All values in this table were calculated with PET-OMat-S+D3(BJ), using UPET. It covers the mean nearest-neighbour distance, shear modulus and transverse speed of sound of 9 crystals that contain arsenic.

```
crystal,mean nearest-neighbour distance (Å),shear modulus (GPa),transverse speed of sound (km/s)
In2AgAsTe2 (I-4m2),2.71,15.70,1.642
In2AsP (Cm),2.58,27.95,2.329
AlGa2In3As6 (P3m1),2.52,29.18,2.375
Al4GaSb4As (Cm),2.58,30.72,2.631
AlInAsP (P3m1),2.47,31.89,2.733
Al7Sb3As4 (R3m),2.51,32.80,2.869
Al2AsP (Pmn2_1),2.38,42.49,3.706
Al2Ga4As3P3 (P3m1),2.40,42.68,3.194
AlGa3InAsP4 (Cm),2.38,42.73,3.183
```

The transverse speed of sound ranged from 1.642 km/s for In2AgAsTe2 to 3.706 km/s for Al2AsP. In most cases, the crystals with the higher transverse speed of sound also showed the higher shear modulus. Al2AsP and AlGa3InAsP4 went against this trend. Al2AsP had the higher transverse speed of sound of the two (3.706 km/s against 3.183 km/s), yet its shear modulus was lower: 42.49 GPa against 42.73 GPa. The 5 crystals that contain phosphorus had a mean transverse speed of sound of 3.029 km/s, the others one of 2.379 km/s.

The results said nothing about whether all of these crystals could be made. Several were purely hypothetical.